I calculated the formation energy and minimum direct gap of 9 crystals that contain oxygen with PBE+D3 in GPAW and list the results in the table below. I list the mean atomic mass for reference. It follows from the chemical formula rather than from the calculations.

| crystal | formation energy (eV/atom) | mean atomic mass (u) | minimum direct gap (eV) |
|---|---|---|---|
| LiHO (P4/nmm) | -1.589 | 8 | 4.3 |
| AlInO3 (R-3c) | -2.240 | 38 | 2.1 |
| GeO2 (rutile) | -1.686 | 35 | 1.3 |
| LiHO (Cmcm) | -1.532 | 8 | 3.9 |
| GeO2 (P6_222) | -1.519 | 35 | 2.9 |
| SiAs2O7 (P6_3/m) | -1.493 | 29 | 3.0 |
| MgO (rock salt) | -2.786 | 20 | 4.7 |
| AlInO3 (R32) | -2.242 | 38 | 2.8 |
| LiHO (R3m) | -1.542 | 8 | 4.8 |

At the upper end of the minimum direct gap values lies LiHO (R3m) with 4.8 eV. At the lower end lies GeO2 (rutile) with 1.3 eV. Across the table, the mean atomic mass and the minimum direct gap broadly move in opposite directions. An exception: MgO has a higher mean atomic mass than LiHO (Cmcm) (20 u against 8 u), yet its minimum direct gap of 4.7 eV is larger than the 3.9 eV of LiHO (Cmcm). I find another exception in AlInO3 (R32) and GeO2 (rutile). With 38 u against 35 u, AlInO3 (R32) has the higher mean atomic mass, but its minimum direct gap is larger than that of GeO2 (rutile), at 2.8 eV compared with 1.3 eV. Among the crystals, 3 contain hydrogen. Their mean minimum direct gap is 4.3 eV, compared with 2.8 eV for the others.